Comparing films with (10-10) faces by density of states near the Fermi level and work function

The table below lists the density of states near the Fermi level and work function of 10 films with (10-10) faces, all calculated with LDA in SIESTA 5.4.2. The structures used here come from an earlier relaxation with PBEsol, a different method from the one used for the values.

```json
[
  {"crystal": "Pt2Si(10-10)", "crystal structure": "P-62m", "film": "5.6 Å", "DOS within 0.2 eV of the Fermi level (states/eV per atom)": 0.39, "work function (eV)": 5.27},
  {"crystal": "NiPd(10-10)", "crystal structure": "R-3m", "film": "4.6 Å", "DOS within 0.2 eV of the Fermi level (states/eV per atom)": 1.78, "work function (eV)": 5.12},
  {"crystal": "Al3Pt2(10-10)", "crystal structure": "P-3m1", "film": "7.3 Å", "DOS within 0.2 eV of the Fermi level (states/eV per atom)": 0.26, "work function (eV)": 4.60},
  {"crystal": "Ta2NbC3(10-10)", "crystal structure": "P-3m1", "film": "5.4 Å", "DOS within 0.2 eV of the Fermi level (states/eV per atom)": 0.36, "work function (eV)": 4.32},
  {"crystal": "WMo2(10-10)", "crystal structure": "CdI2 type", "film": "15.4 Å", "DOS within 0.2 eV of the Fermi level (states/eV per atom)": 0.64, "work function (eV)": 4.02},
  {"crystal": "ZrN(10-10)", "crystal structure": "NiAs type", "film": "8.2 Å", "DOS within 0.2 eV of the Fermi level (states/eV per atom)": 0.37, "work function (eV)": 3.80},
  {"crystal": "Ti2CrN3(10-10)", "crystal structure": "P-3m1", "film": "5.1 Å", "DOS within 0.2 eV of the Fermi level (states/eV per atom)": 0.48, "work function (eV)": 3.62},
  {"crystal": "Zr2HfN3(10-10)", "crystal structure": "P-3m1", "film": "11.1 Å", "DOS within 0.2 eV of the Fermi level (states/eV per atom)": 0.37, "work function (eV)": 3.56},
  {"crystal": "Ta2C(10-10)", "crystal structure": "CdI2 type", "film": "8.0 Å", "DOS within 0.2 eV of the Fermi level (states/eV per atom)": 0.80, "work function (eV)": 3.40},
  {"crystal": "MgScPtSi(10-10)", "crystal structure": "P6_3mc", "film": "11.2 Å", "DOS within 0.2 eV of the Fermi level (states/eV per atom)": 0.36, "work function (eV)": 2.81}
]
```

Of all the crystals here, Pt2Si(10-10) has the largest work function, at 5.27 eV, and MgScPtSi(10-10) the smallest work function, at 2.81 eV. As far as this table goes, the work function and the density of states near the Fermi level seem to be unrelated.